### The calculated density and mean nearest-neighbour distance of a set of crystals of three elements

Using PBE0 in the unnamed plane-wave code, we calculated the density and mean nearest-neighbour distance of 7 crystals of three elements, and the results are collected in the table below. Mean atomic masses come straight from the formulae rather than from the calculations.

| crystal | structure | density (g/cm³) | mean nearest-neighbour distance (Å) | mean atomic mass (u) |
|---|---|---|---|---|
| HfTi3O8 | Immm | 5.738 | 1.953 | 38 |
| InAsF6 | R-3 | 3.747 | 1.904 | 38 |
| TaVO5 | P-1 | 6.646 | 1.776 | 45 |
| TiNiGe | half-Heusler | 6.773 | 2.425 | 60 |
| Sn5PbS6 | C2/m | 5.568 | 2.860 | 83 |
| ZnPbP2 | I-42d | 5.813 | 2.448 | 84 |
| Sn5PbSe6 | C2/m | 6.439 | 2.986 | 106 |

A higher mean atomic mass tends to go with a larger mean nearest-neighbour distance in this table. The comparison of TaVO5 with HfTi3O8 goes against the trend. With 45 u to 38 u, TaVO5 has the higher mean atomic mass, but with 1.776 Å to 1.953 Å, its mean nearest-neighbour distance is the smaller of the two. No crystal in the table has a mean nearest-neighbour distance above that of Sn5PbSe6, which comes to 2.986 Å, and none falls below that of TaVO5, at 1.776 Å.